The density and volume per atom listed here for 8 crystals that contain titanium are calculated values. We obtained them with PBE in VASP 6.6.1. Unlike the other columns, the mean atomic mass does not come from the calculations but from the formula of each crystal.

```
crystal   structure  mean atomic mass (u)  density (g/cm³)  volume per atom (Å³)
Ti2Ta          Immm                    92             8.47                 18.08
Ti2H       P6_3/mmc                    32             4.47                 11.99
Ti2Sn        P6/mmm                    71             6.48                 18.33
TiGe2As2     P6/mmm                    69             4.04                 28.20
Ti3Pt         Pm-3n                    85             8.89                 15.82
Ti5Si2Te      F-43m                    53             2.58                 33.98
TiNi3C        Pm-3m                    47             7.05                 11.11
TiAl5        I4/mmm                    30             2.56                 19.79
```

The highest density here is that of Ti3Pt, 8.89 g/cm³, and the lowest is that of TiAl5, 2.56 g/cm³. Across the table, a higher mean atomic mass tends to go with a higher density.

TiGe2As2 and TiNi3C are an example where the tendency fails: the mean atomic mass of TiGe2As2 is higher (69 u against 47 u), and still its density, 4.04 g/cm³, is lower than the 7.05 g/cm³ found for TiNi3C. The atoms of TiGe2As2 are heavier than those of TiNi3C, but each takes up 28.20 Å³, against 11.11 Å³ in TiNi3C. That is why TiGe2As2 has the lower density.